Calculated density of states near the Fermi level, surface energy and work function of films with (10-10) faces that contain nitrogen

The table below lists the density of states near the Fermi level, surface energy and work function of 13 films with (10-10) faces that contain nitrogen, all calculated with r2SCAN in the unnamed plane-wave code.

| crystal | crystal structure | film | DOS within 0.2 eV of the Fermi level (states/eV per atom) | surface energy (J/m²) | work function (eV) |
|---|---|---|---|---|---|
| TaMo3N4(10-10) | P-3m1 | 4.9 Å | 0.4 | 1.36 | 4.30 |
| MgSc2N(10-10) | P6_3/mmc | 11.1 Å | 0.8 | 1.47 | 3.11 |
| Nb2N3(10-10) | P-3m1 | 7.8 Å | 0.2 | 2.10 | 3.73 |
| Ti6NO(10-10) | P-31c | 8.9 Å | 0.7 | 2.15 | 3.18 |
| WMoN2(10-10) | P-3m1 | 7.3 Å | 0.4 | 2.17 | 4.49 |
| ZrN(10-10) | NiAs type | 8.3 Å | 0.4 | 2.19 | 3.59 |
| MoN(10-10) | P6_3/mmc | 12.4 Å | 0.5 | 2.22 | 4.82 |
| VMoN2(10-10) | P-3m1 | 9.6 Å | 0.5 | 2.26 | 4.29 |
| Hf2AlN(10-10) | P6_3/mmc | 13.7 Å | 0.5 | 2.56 | 3.91 |
| Cr2N(10-10) | P-31m | 12.3 Å | 0.9 | 2.60 | 4.31 |
| YZrN2(10-10) | R-3m | 9.5 Å | 0.3 | 2.63 | 3.71 |
| ZrTi2N3(10-10) | P-3m1 | 5.3 Å | 0.4 | 2.75 | 4.10 |
| Ti2CN(10-10) | R-3m | 3.5 Å | 0.3 | 2.91 | 3.14 |

Of all the crystals here, MoN(10-10) has the largest work function (4.82 eV), while MgSc2N(10-10) has the smallest (3.11 eV). Knowing the density of states near the Fermi level of a crystal here tells you little about its work function, since the two show no clear connection.